The table lists the lattice parameter a, density and formation energy of 13 crystals of space group Pmmm that contain sulfur, calculated with r2SCAN in VASP.

```
crystal      a (Å)  density (g/cm³)  formation energy (eV/atom)
SiGeSn2S8   3.5581             3.85                      -0.204
ZnSnS2      3.7349             5.07                      -0.466
MgSnS2      3.8276             4.04                      -0.961
Ge4SeS3     3.8512             4.78                      -0.137
Mg2Cd2TeS3  3.9072             4.84                      -0.974
Cd2Ge2TeS3  3.9482             5.59                      -0.298
Cd2Sn2TeS3  4.0591             5.87                      -0.447
CdPb3S4     4.1105             7.14                      -0.657
Sn4SeS3     4.1446             5.35                      -0.392
PbSnS2      4.1655             6.32                      -0.531
Sn4TeSe2S   4.2589             5.97                      -0.347
Pb4SeS3     4.2594             7.62                      -0.672
Sn3Pb3Te5S  4.4978             7.04                      -0.371
```

Sn3Pb3Te5S has the largest lattice parameter a in the table (4.4978 Å) and SiGeSn2S8 the smallest (3.5581 Å). Crystals with a larger lattice parameter a mostly have a higher density as well. Sn4TeSe2S and CdPb3S4 go against this: Sn4TeSe2S has the larger lattice parameter a (4.2589 Å against 4.1105 Å), yet its density is lower (5.97 g/cm³ against 7.14 g/cm³). The tendency also fails for Ge4SeS3 and ZnSnS2. Although Ge4SeS3 has the larger lattice parameter a of the two (3.8512 Å, against 3.7349 Å for ZnSnS2), its density is lower: 4.78 g/cm³ as opposed to 5.07 g/cm³. With almost equal lattice parameters a, 4.1105 Å for CdPb3S4 and 4.1446 Å for Sn4SeS3, the two still differ clearly in density (7.14 g/cm³, 5.35 g/cm³).